Calculated densities of states near the Fermi level of crystals of two elements

FLEUR MaX-R8.1 calculations at the revPBE level gave the densities of states near the Fermi level of 10 crystals of two elements shown in the table. The crystal structures had been relaxed with PBEsol before these calculations. Values of the mean atomic mass follow from the composition and were not obtained from the calculations.

| crystal | DOS within 0.2 eV of the Fermi level (states/eV per atom) | mean atomic mass (u) |
|---|---|---|
| TiCo (R-3m) | 1.020 | 53.40 |
| Ag3Sn (Pmmn) | 0.258 | 110.58 |
| CoSb2 (Pnnm) | 0.303 | 100.82 |
| ZrSi2 (Fddd) | 0.334 | 49.13 |
| LuAl3 (Cu3Au type) | 0.312 | 63.98 |
| Al3Rh (Cu3Au type) | 0.310 | 45.96 |
| OsB2 (P6_3/mmc) | 0.328 | 70.62 |
| NbAl3 (I4/mmm) | 0.130 | 43.46 |
| NiGe (Pnma) | 0.275 | 65.66 |
| Au3Sn (Cu3Au type) | 0.358 | 177.41 |

A clear trend of the density of states near the Fermi level with the mean atomic mass is not found for these crystals. With 1.020 states/eV per atom, TiCo has the highest density of states near the Fermi level in the table, while NbAl3 has the lowest, 0.130 states/eV per atom.